I ran r2SCAN calculations in VASP 6.6.1 on 12 chromium vacancies to get their maximum shift of a host atom, defect formation energy and outward shift of the neighbours. The table gives the results.

| crystal | crystal structure | defect | max. shift of a host atom (Å) | defect formation energy (eV) | mean outward shift of neighbours (Å) |
|---|---|---|---|---|---|
| Cr | bcc | Cr vacancy, cell of 31 atoms | 0.0 | 3.2 | -0.022 |
| CrB | Cmcm | Cr vacancy, cell of 23 atoms | 0.0 | 2.2 | -0.042 |
| ZrCr2 | cubic Laves | Cr vacancy, cell of 23 atoms | 0.1 | 3.4 | 0.009 |
| Cr4Se3S3 | R3 | Cr vacancy (site 1 of 4), cell of 29 atoms | 0.1 | 4.3 | 0.026 |
| Ti3CrN4 | P4/mmm | Cr vacancy, cell of 31 atoms | 0.1 | 0.7 | 0.075 |
| Cr2CdSe4 | spinel | Cr vacancy, cell of 27 atoms | 0.1 | 4.4 | 0.086 |
| NaCrS2 | R-3m | Cr vacancy, cell of 27 atoms | 0.2 | 5.5 | 0.153 |
| CrSiTe3 | – | Cr vacancy, sheet, cell of 29 atoms | 0.2 | 3.0 | 0.181 |
| Cr4AlCuSe8 | F-43m | Cr vacancy, cell of 27 atoms | 0.2 | 3.6 | 0.031 |
| CrGeTe3 | – | Cr vacancy, sheet, cell of 29 atoms | 0.2 | 3.0 | 0.195 |
| CrO2 | P4_2/mnm | Cr vacancy, cell of 23 atoms | 0.2 | 9.2 | 0.158 |
| Cr2CoO4 | spinel | Cr vacancy, cell of 27 atoms | 0.2 | 5.4 | 0.194 |

There is a tendency for the outward shift of the neighbours to be larger in crystals whose maximum shift of a host atom is larger, but it does not hold for every pair. The Cr vacancy in Cr4AlCuSe8 does not fit this: its maximum shift of a host atom is larger than that of the Cr vacancy in Cr2CdSe4 (0.2 Å against 0.1 Å), yet its outward shift of the neighbours is smaller (0.031 Å against 0.086 Å). The outward shift of the neighbours ranges from -0.042 Å for the Cr vacancy in CrB to 0.195 Å for the Cr vacancy in CrGeTe3.

For the defect energies I assume neutral defects and atoms exchanged with the pure elements.